Poisson's ratio and elastic constant C33 of crystals that contain titanium

We calculated the Poisson's ratio and elastic constant C33 of 8 crystals that contain titanium with SevenNet-0, using SevenNet. The results are shown in the table below. The mean atomic mass in the table comes from the formula of each crystal, not from the calculations.

```json
[
  {"crystal": "TiTaC2", "structure": "P4/mmm", "Poisson's ratio": 0.295, "C33 (GPa)": 578.38, "mean atomic mass (u)": 63.2},
  {"crystal": "HfTiN2", "structure": "P-3m1", "Poisson's ratio": 0.314, "C33 (GPa)": 532.71, "mean atomic mass (u)": 63.6},
  {"crystal": "HfTiAsC", "structure": "P4/mmm", "Poisson's ratio": 0.309, "C33 (GPa)": 493.19, "mean atomic mass (u)": 78.3},
  {"crystal": "Ti2MoN3", "structure": "P-3m1", "Poisson's ratio": 0.359, "C33 (GPa)": 390.15, "mean atomic mass (u)": 39.0},
  {"crystal": "TiTaCo9W", "structure": "P4mm", "Poisson's ratio": 0.366, "C33 (GPa)": 237.57, "mean atomic mass (u)": 78.6},
  {"crystal": "Hf2TiN2", "structure": "R3m", "Poisson's ratio": 0.370, "C33 (GPa)": 209.22, "mean atomic mass (u)": 86.6},
  {"crystal": "TiAl2Ir", "structure": "I-4m2", "Poisson's ratio": 0.458, "C33 (GPa)": 189.90, "mean atomic mass (u)": 73.5},
  {"crystal": "TiZn2Co", "structure": "P4/mmm", "Poisson's ratio": 0.353, "C33 (GPa)": 163.59, "mean atomic mass (u)": 59.4}
]
```

As a rule, crystals with a higher Poisson's ratio have a lower elastic constant C33, though the rule does not hold in every case. TiTaCo9W does not follow this pattern. Its Poisson's ratio of 0.366 is higher than the 0.353 of TiZn2Co, yet its elastic constant C33, 237.57 GPa, is higher than that of TiZn2Co (163.59 GPa).

Ti2MoN3 and TiZn2Co have nearly the same Poisson's ratio, 0.359 and 0.353, but their elastic constant C33 differs clearly: 390.15 GPa against 163.59 GPa. The Poisson's ratio spans a range from 0.295 for TiTaC2 up to 0.458 for TiAl2Ir. These are the lowest and highest values in the table.